Below are calculated layer spacing and effective electron mass for 11 sheets that contain indium. The calculations used rev-vdW-DF2 and ran in VASP.

| crystal | form | layer spacing (Å) | electron mass (mₑ) |
|---|---|---|---|
| In2BrCl | 2 layers | 6.1351 | 0.276 |
| InBr | 3 layers | 6.1814 | 0.225 |
| GaInS2 | 3 layers | 7.9720 | 0.211 |
| InS | 3 layers | 8.1554 | 0.199 |
| In6TeSe2S3 | 2 layers | 8.4136 | 0.172 |
| In4TeSeS2 | 2 layers | 8.5233 | 0.171 |
| AlIn2Se3 | 2 layers | 8.3335 | 0.170 |
| In6Se5S | 2 layers | 8.3474 | 0.156 |
| In4Te2SeS | 2 layers | 8.5531 | 0.152 |
| GaIn3Se4 | 2 layers | 8.2943 | 0.144 |
| Ga3In3Te2Se4 | 2 layers | 8.4874 | 0.134 |

The layer spacing ranges from 6.1351 Å for In2BrCl up to 8.5531 Å for In4Te2SeS. As a rule, the effective electron mass goes down as the layer spacing goes up. It is a tendency, not a law. In4TeSeS2 and GaIn3Se4 go against the trend. The layer spacing is 8.5233 Å for In4TeSeS2 and 8.2943 Å for GaIn3Se4. But the effective electron mass is 0.171 mₑ for In4TeSeS2 and 0.144 mₑ for GaIn3Se4, so it is larger for In4TeSeS2. On average, the layer spacing is 8.4218 Å for the 7 crystals that contain selenium, and 7.1110 Å for the others.